# Crystals that contain titanium: calculated mean nearest-neighbour distance and density of states near the Fermi level

We report the mean nearest-neighbour distance and density of states near the Fermi level of 9 crystals that contain titanium, calculated at the r2SCAN level with the unnamed plane-wave code.

```
crystal    structure  mean nearest-neighbour distance (Å)  DOS within 0.2 eV of the Fermi level (states/eV per atom)
TiAl2         I4/mmm                               2.7892                                                       0.47
TiRh7          Fm-3m                               2.6929                                                       0.84
Ti3NbSi4        Pmmm                               2.6089                                                       0.58
Ti4Al3        P6/mmm                               2.5741                                                       0.53
TiSe            Pnma                               2.5309                                                       0.53
ZrHfTi2N4       Pmm2                               2.1822                                                       0.28
TiTaN           P3m1                               2.1226                                                       0.26
TiMoN          I-4m2                               2.0861                                                       0.46
TiIrO4          Cmmm                               1.9717                                                       0.37
```

The highest density of states near the Fermi level in the table belongs to TiRh7 (0.84 states/eV per atom), and the lowest to TiTaN (0.26 states/eV per atom). In broad terms, the density of states near the Fermi level tends to be higher where the mean nearest-neighbour distance is larger.

One exception is TiAl2 relative to Ti3NbSi4. The mean nearest-neighbour distance is 2.7892 Å for TiAl2 and 2.6089 Å for Ti3NbSi4, but the density of states near the Fermi level of TiAl2, 0.47 states/eV per atom, is lower than the 0.58 states/eV per atom of Ti3NbSi4. A mean density of states near the Fermi level of 0.33 states/eV per atom is obtained for the 3 crystals that contain nitrogen, as opposed to 0.55 states/eV per atom for the rest of the set.